### Calculated values for films that contain lanthanum: minimum direct gap and electron affinity

The table that follows gives calculated values of minimum direct gap and electron affinity for 8 films that contain lanthanum. All calculations were run in CP2K with LDA. For the structures themselves, a prior relaxation with r2SCAN was used.

```
crystal,crystal structure,film,minimum direct gap (eV),electron affinity (eV)
La2SO2(11-20),P-3m1,6.0 Å,2.18,2.032
LaSO(110),Cmce,10.7 Å,1.85,2.034
La2ZnNiO6(11-20),R-3,5.5 Å,0.24,6.045
LaSeF(11-20),P6_3/mmc,6.3 Å,1.82,3.034
LaVO4(110),I4_1/amd,10.5 Å,2.76,4.594
LaCuSO(100),P4/nmm,5.9 Å,1.35,2.913
LaCO(010),C2/m,5.9 Å,2.82,1.791
La2SbTe3(100),P4/nmm,8.8 Å,0.20,4.647
```

Broadly speaking, electron affinity and minimum direct gap move in opposite directions: the crystals whose electron affinity is larger mostly show a smaller minimum direct gap. The tendency is not without exceptions. Thus LaVO4(110) has a larger electron affinity than LaSO(110) (4.594 eV against 2.034 eV), yet its minimum direct gap is larger: 2.76 eV compared with 1.85 eV.